Using PBEsol+D3 in GPAW, we computed the band gaps of 9 crystals of four elements. The table summarizes what came out. Keep in mind that the geometries come from an earlier relaxation with HSE06. The mean atomic mass in the table is not a calculated result. It follows directly from the formula. With PBEsol+D3, calculated band gaps are usually lower than those measured.

| crystal | structure | band gap (eV) | mean atomic mass (u) |
|---|---|---|---|
| Bi4TeSO4 | Cmmm | 0.215 | 105.96 |
| Ca2InAgSe4 | I-42m | 1.227 | 77.34 |
| Mg2InAgSe4 | I-42m | 1.104 | 73.40 |
| Ba2GaIn3O8 | P3 | 1.724 | 58.35 |
| GaInAg2O4 | P2/m | 0.318 | 58.03 |
| MgZn3Cd2S6 | P31m | 1.661 | 53.14 |
| Al4GaAsP4 | Cm | 1.362 | 37.65 |
| Li6SiSn2F18 | P3 | 5.756 | 24.04 |
| Li6Si2SnF18 | P3 | 6.178 | 20.68 |

- The band gap spans a range from 0.215 eV for Bi4TeSO4 up to 6.178 eV for Li6Si2SnF18.
- The table shows an inverse tendency between band gap and mean atomic mass. A larger band gap mostly comes with a lower mean atomic mass.
- Ca2InAgSe4 and GaInAg2O4 go against this tendency. The band gap of Ca2InAgSe4 (1.227 eV) is larger than that of GaInAg2O4 (0.318 eV), yet its mean atomic mass (77.34 u) is higher than the mean atomic mass of GaInAg2O4 (58.03 u).
- Group the rows into the 3 crystals that contain oxygen and the rest. The first group has a mean band gap of 0.752 eV, the second a mean of 2.881 eV.